Values of defect formation energy and density of states near the Fermi level obtained for point defects in crystals that contain tantalum

The following table contains the defect formation energy and density of states near the Fermi level of 11 point defects in crystals that contain tantalum. These values were obtained by calculation with PBEsol, run in VASP 6.6.1.

```
crystal,crystal structure,defect,defect formation energy (eV),DOS within 0.4 eV of the Fermi level (states/eV per atom)
Ti2TaNbB8,Pmmm,"B vacancy (site 1 of 2), cell of 23 atoms",1.529,0.175
TaB,Cmcm,"Ta vacancy, cell of 27 atoms",5.025,0.266
TaC,I4/mmm,"N interstitial, −1.6% biaxial strain in the (001) plane, cell of 33 atoms",4.468,0.279
TiTa2C3,Immm,"H interstitial, cell of 31 atoms",1.699,0.287
ZrTa2Nb3N6,Cm,"Zr-on-Ta antisite (site 1 of 2), cell of 36 atoms",-1.103,0.289
TaMoN2,P3m1,"Mo-on-Ta antisite (site 2 of 2), cell of 32 atoms",0.791,0.321
TaNbW2C4,P3m1,"Nb-on-Ta antisite, cell of 32 atoms",0.040,0.354
Ta4ZnSiC2,P-6m2,"Ta interstitial, cell of 33 atoms",0.641,0.386
TaVC2,P4/mmm,"Ta vacancy, cell of 31 atoms",5.283,0.419
TaV2MoC4,C2/m,"Mo vacancy, cell of 31 atoms",3.135,0.434
TiTa3Nb2C3,Cm,"C vacancy (next to 1 Nb and 5 Ta), cell of 26 atoms",2.874,0.513
```

No crystal in the table exceeded the C vacancy in TiTa3Nb2C3 in density of states near the Fermi level (0.513 states/eV per atom), and none fell below the B vacancy in Ti2TaNbB8 (0.175 states/eV per atom). Within this table, the defect formation energy showed no consistent dependence on the density of states near the Fermi level.

Each defect was neutral, and its energy was defined for atoms exchanged with the pure elements.